The table lists density of states near the Fermi level and mean nearest-neighbour distance for 8 films with (001) faces that contain platinum. All values were calculated with PBE in CP2K 2026.2.

| crystal | crystal structure | film | DOS within 0.2 eV of the Fermi level (states/eV per atom) | mean nearest-neighbour distance (Å) |
|---|---|---|---|---|
| CoNi2PtSi4(001) | P2_1/m | 7.7 Å | 0.5 | 2.325 |
| CoPtSi2(001) | P2_1 | 9.4 Å | 0.6 | 2.350 |
| Ni4PtSi5(001) | – | 11 Å, Pt at the surface | 0.4 | 2.370 |
| TiAl3Pt(001) | – | 10 Å, Pt at the surface | 0.8 | 2.618 |
| Pt2Mo(001) | Immm | 8.4 Å | 0.9 | 2.728 |
| PtSn4(001) | Ccce | 9.8 Å | 0.6 | 2.740 |
| Pt(001) | fcc | 13.9 Å | 2.0 | 2.788 |
| NbPt2(001) | Immm | 8.5 Å | 1.1 | 2.801 |

2.0 states/eV per atom for Pt(001) is the highest density of states near the Fermi level listed. The lowest is 0.4 states/eV per atom, for Ni4PtSi5(001). Mostly, the mean nearest-neighbour distance is larger in crystals whose density of states near the Fermi level is higher. Against the trend, TiAl3Pt(001) has a higher density of states near the Fermi level than PtSn4(001), 0.8 states/eV per atom against 0.6 states/eV per atom, and a mean nearest-neighbour distance that is smaller, 2.618 Å against 2.740 Å. Mean density of states near the Fermi level: 0.5 states/eV per atom for the 3 crystals that contain silicon, 1.1 states/eV per atom for the others.